# Computed distance to the site's neighbours and change in volume per atom of gallium-doped crystals that contain germanium

For 8 gallium-doped crystals that contain germanium the distance to the site's neighbours and change in volume per atom were computed with PBEsol, using VASP 6.6.1, and the results are listed below.

```
crystal    crystal structure                      defect  mean distance to neighbours (Å)  change in volume (%)
LiTaGeO5                C2/c  Ga-doped, cell of 32 atoms                            1.832                 0.835
ZnGeO3                   R3c  Ga-doped, cell of 40 atoms                            1.947                 1.888
Si2GeC                   R3m  Ga-doped, cell of 28 atoms                            2.182                 2.888
ZnAg2GeS4                I-4  Ga-doped, cell of 32 atoms                            2.272                −0.097
Cu2HgGeS4              I-42m  Ga-doped, cell of 32 atoms                            2.336                −0.728
BeCdGe2P4                I-4  Ga-doped, cell of 40 atoms                            2.368                −0.046
Si3Ge                   P3m1  Ga-doped, cell of 36 atoms                            2.384                −0.037
GeSn                    P3m1  Ga-doped, cell of 32 atoms                            2.521                −1.733
```

The largest change in volume per atom in the table belongs to Ga-doped Si2GeC (2.888 %), and the smallest to Ga-doped GeSn (−1.733 %). In most cases, a crystal whose distance to the site's neighbours is larger has a change in volume per atom that is smaller. An example that does not fit is Ga-doped Si2GeC against Ga-doped LiTaGeO5: 2.182 Å against 1.832 Å in distance to the site's neighbours, but 2.888 % against 0.835 % in change in volume per atom, so the change in volume per atom of Ga-doped Si2GeC is larger. Another exception shows up when Ga-doped Si3Ge is compared with Ga-doped ZnAg2GeS4. The distance to the site's neighbours of Ga-doped Si3Ge is larger, 2.384 Å against 2.272 Å, yet its change in volume per atom is larger: −0.037 % for Ga-doped Si3Ge and −0.097 % for Ga-doped ZnAg2GeS4.